Here we look at 11 sheets that contain zinc. For each one, PBE+D3(BJ) calculations in GPAW 26.7.0 gave the mean nearest-neighbour distance, band gap and layer spacing shown in the table.

| crystal | form | mean nearest-neighbour distance (Å) | band gap (eV) | layer spacing (Å) |
|---|---|---|---|---|
| ZnCl2 | 4 layers | 2.47 | 4.317 | 5.8527 |
| ZnPS3 | 3 layers | 2.14 | 2.093 | 6.3967 |
| ZnSe | 2 layers | 2.51 | 2.027 | 5.3397 |
| ZnGeBr6 | 5 layers | 2.52 | 1.284 | 6.1623 |
| Zn2PI | 2 layers | 2.41 | 1.036 | 7.1218 |
| ZnPbTe2 | 2 layers | 2.76 | 0.919 | 8.4004 |
| Zn2PBr | turned 180°, Br over P | 2.36 | 0.163 | 7.2283 |
| Ta2ZnS4 | 2 layers | 2.47 | 0.000 | 12.0429 |
| MgZnAsCl | 3 layers | 2.46 | 0.000 | 6.6449 |
| Zn2AsBr | 3 layers | 2.44 | 0.000 | 6.7946 |
| Zn2NCl | 3 layers | 2.05 | 0.000 | 6.4926 |

Compare the mean nearest-neighbour distance and band gap columns: no clear pattern links them.